The table lists 7 crystals that contain tin. For each one it gives the elastic constant C12, maximum zone-centre phonon frequency without LO shift and elastic constant C11. All values were calculated with MACE-MPA-0 in MACE.

| crystal | C12 (GPa) | max. phonon at Γ, no LO shift (cm⁻¹) | C11 (GPa) |
|---|---|---|---|
| Mg4SiGeSn2O12 (R3) | 120.2 | 727.1 | 330.7 |
| Ba2CeSnO6 (P4/mmm) | 85.3 | 651.9 | 198.8 |
| InCuSnBi (P3m1) | 29.7 | 124.7 | 56.6 |
| Zr5SnN8 (R-3m) | 119.1 | 601.6 | 258.1 |
| Si2GeSn2 (R3m) | 38.0 | 358.1 | 73.5 |
| Mn2FeSnO6 (R3) | 158.4 | 539.4 | 226.6 |
| AuPd2Sn (P-6m2) | 74.5 | 179.2 | 83.0 |

Crystals with a higher elastic constant C12 tend to have a higher elastic constant C11 as well. Compare Mn2FeSnO6 (elastic constant C12 158.4 GPa, elastic constant C11 226.6 GPa) with Mg4SiGeSn2O12 (elastic constant C12 120.2 GPa, elastic constant C11 330.7 GPa). Mn2FeSnO6 has the higher elastic constant C12, yet the lower elastic constant C11.